The following 7 films that contain tellurium were calculated with r2SCAN+D4, using VASP 6.6.1. For each crystal the table shows the electron affinity, ionisation energy and band gap. The crystal structures had been relaxed with PBE before these calculations.

| crystal | crystal structure | film | electron affinity (eV) | ionisation energy (eV) | band gap (eV) |
|---|---|---|---|---|---|
| Ag2Te(010) | P2_1/c | 4.5 Å | 3.828 | 4.5 | 0.63 |
| Cd2HgTe3(100) | I-4m2 | 9.4 Å | 4.105 | 5.4 | 1.34 |
| Cd3Te2Se(010) | Imm2 | 20.6 Å | 4.335 | 5.6 | 1.28 |
| MgCd2Te3(11-20) | P3m1 | 7.0 Å | 3.527 | 5.7 | 2.15 |
| Zn4HgTeSe4(100) | Imm2 | 4.2 Å | 3.724 | 5.7 | 1.99 |
| Li2Ga2TeSe3(11-20) | – | 8 Å, Te at the surface | 4.349 | 5.9 | 1.59 |
| MgTe(10-10) | wurtzite | 16.0 Å | 3.130 | 6.1 | 2.98 |

Crystals with a larger band gap mostly have a higher ionisation energy as well, though this is a tendency and not a strict rule. The trend does not hold for MgCd2Te3(11-20) and Li2Ga2TeSe3(11-20). The band gap is 2.15 eV for MgCd2Te3(11-20) and 1.59 eV for Li2Ga2TeSe3(11-20), while the ionisation energy is 5.7 eV and 5.9 eV respectively, so the ionisation energy of MgCd2Te3(11-20) is lower. The band gap is largest for MgTe(10-10) (2.98 eV) and smallest for Ag2Te(010) (0.63 eV).